**Formation energy and Young's modulus of crystals of four elements**

Values for formation energy and Young's modulus of 8 crystals of four elements come from MACE-MPA-0 calculations run in MACE.

```
crystal      structure  formation energy (eV/atom)  Young's modulus (GPa)
VFe5Ge2Sn2          Cm                      −0.035                 112.57
AlIn2B3N6           Cm                      −0.483                 122.15
Zr2Pt2SiGe3       Pmm2                      −0.628                 141.15
LaSmPt2Rh2        Imm2                      −0.918                 119.31
Ti4VCN4           Immm                      −1.521                 458.70
Sc2TeSeO            P1                      −2.000                  58.51
K2Y2SO3             Pm                      −2.563                  77.45
Hf2SiGeO8         P2/c                      −3.062                 235.78
```

Here the formation energy and the Young's modulus look unrelated. Mean formation energy: −2.542 eV/atom for the 3 crystals that contain oxygen, −0.717 eV/atom for the others.